**Calculated density of states near the Fermi level and Fermi velocity of crystals with the fcc structure**

Listed below are the density of states near the Fermi level and Fermi velocity of 6 crystals with the fcc structure. All values were calculated at the WC level, with FLEUR MaX-R8.1 used throughout. The geometries used were obtained from a preceding relaxation with PBEsol.

| crystal | DOS within 0.2 eV of the Fermi level (states/eV per atom) | mean Fermi velocity (×10⁵ m/s) |
|---|---|---|
| Er | 15.146 | 0.35 |
| Ca | 1.285 | 3.60 |
| Rb | 0.898 | 7.20 |
| Li | 0.496 | 7.99 |
| Cu | 0.300 | 10.86 |
| Pb | 0.491 | 14.28 |

Where the density of states near the Fermi level is higher, the Fermi velocity is mostly lower. A departure from this tendency is seen for Pb and Cu. Although the density of states near the Fermi level of Pb (0.491 states/eV per atom) is higher than that of Cu (0.300 states/eV per atom), its Fermi velocity is higher, at 14.28 ×10⁵ m/s against 10.86 ×10⁵ m/s. For Li and Pb, the density of states near the Fermi level is nearly identical (0.496 states/eV per atom and 0.491 states/eV per atom), but the Fermi velocity differs markedly (7.99 ×10⁵ m/s and 14.28 ×10⁵ m/s).